**Mean nearest-neighbour distance and band gap across crystals that contain barium**

This table gathers the mean nearest-neighbour distance and band gap of 9 crystals that contain barium, all computed at the PBE level with Quantum ESPRESSO.

| crystal | structure | mean nearest-neighbour distance (Å) | band gap (eV) |
|---|---|---|---|
| Ba3WSe6 | Fm-3m | 2.8332 | 0.0 |
| BaSrCrBiSe6 | F-43m | 2.7487 | 0.0 |
| BaZrS3 | Pnma | 2.6766 | 1.0 |
| BaPd2P2 | P4/mmm | 2.6413 | 0.0 |
| BaZrO3 | I4/mcm | 2.2848 | 3.2 |
| Ba2PdO3 | Immm | 2.2806 | 0.0 |
| BaCaYTaO6 | F-43m | 2.2160 | 3.4 |
| BaSrTiNbO6 | Pmmm | 2.1851 | 0.0 |
| BaSrMn2O6 | Fm-3m | 2.1112 | 0.0 |

The mean nearest-neighbour distance ranges from 2.1112 Å for BaSrMn2O6 to 2.8332 Å for Ba3WSe6. Knowing the band gap of one of these crystals says little about its mean nearest-neighbour distance.